Calculations with HSE03 in VASP gave band gaps for 8 crystals that contain phosphorus. The results are listed below. The structures used here come from a relaxation with rev-vdW-DF2. That step came first. The mean atomic mass follows directly from the formula. It was not calculated.

```
crystal           mean atomic mass (u)  band gap (eV)
AlB3P2N2 (P-6m2)                  18.7          0.958
BP (P-6m2)                        20.9          0.950
GaB3P2N2 (P-6m2)                  24.0          0.986
Al2PCl (P-6m2)                    30.1          1.208
CrPS4 (C2/m)                      35.2          1.791
Cu2PBr (P-6m2)                    59.5          0.000
ZnPTe3 (R-3)                      95.8          1.061
CdPTe3 (R-3)                     105.2          0.897
```

No clear link between the band gap and the mean atomic mass appears here. The band gap is largest for CrPS4 (1.791 eV) and smallest for Cu2PBr (0.000 eV).